The following table holds calculated values. It gives the elastic constant C33, shear modulus and formation energy for 10 crystals that contain indium. The calculations used PET-OMat-S in UPET. The mean atomic mass is not a result of the calculations. It follows from the formula of each crystal.

```json
[
  {"crystal": "In3CuAu2Sn6", "structure": "P-3m1", "C33 (GPa)": 29, "shear modulus (GPa)": 8.30, "mean atomic mass (u)": 126, "formation energy (eV/atom)": -0.0311},
  {"crystal": "GaIn2Bi3", "structure": "I-4m2", "C33 (GPa)": 45, "shear modulus (GPa)": 14.94, "mean atomic mass (u)": 154, "formation energy (eV/atom)": 0.0429},
  {"crystal": "In2CdSnAs4", "structure": "I-42m", "C33 (GPa)": 65, "shear modulus (GPa)": 22.73, "mean atomic mass (u)": 95, "formation energy (eV/atom)": -0.1782},
  {"crystal": "AlGaIn4Sb6", "structure": "P3m1", "C33 (GPa)": 75, "shear modulus (GPa)": 18.48, "mean atomic mass (u)": 107, "formation energy (eV/atom)": -0.1066},
  {"crystal": "InAg6Sn", "structure": "P4/mmm", "C33 (GPa)": 81, "shear modulus (GPa)": 13.04, "mean atomic mass (u)": 110, "formation energy (eV/atom)": -0.0262},
  {"crystal": "GaIn3SbAs3", "structure": "R3m", "C33 (GPa)": 93, "shear modulus (GPa)": 25.91, "mean atomic mass (u)": 95, "formation energy (eV/atom)": -0.2159},
  {"crystal": "AlIn4As2P3", "structure": "R3m", "C33 (GPa)": 113, "shear modulus (GPa)": 30.17, "mean atomic mass (u)": 73, "formation energy (eV/atom)": -0.2670},
  {"crystal": "Al2Ga2In3P7", "structure": "R3m", "C33 (GPa)": 142, "shear modulus (GPa)": 37.93, "mean atomic mass (u)": 54, "formation energy (eV/atom)": -0.3687},
  {"crystal": "AlIn2P2N", "structure": "P3m1", "C33 (GPa)": 154, "shear modulus (GPa)": 35.73, "mean atomic mass (u)": 55, "formation energy (eV/atom)": -0.1678},
  {"crystal": "In2CoNiCu2", "structure": "P-6m2", "C33 (GPa)": 251, "shear modulus (GPa)": 14.34, "mean atomic mass (u)": 79, "formation energy (eV/atom)": 0.0995}
]
```

In most cases, the crystal with the higher mean atomic mass has the lower elastic constant C33. InAg6Sn and In2CdSnAs4 go against this tendency. The mean atomic mass of InAg6Sn is higher, at 110 u against 95 u. Yet its elastic constant C33 is higher, at 81 GPa against 65 GPa. No crystal in the table has an elastic constant C33 above that of In2CoNiCu2, which is 251 GPa. None has an elastic constant C33 below that of In3CuAu2Sn6, which is 29 GPa. Not every crystal here has necessarily been made. The calculations cannot tell us which ones can be. Some exist only on paper.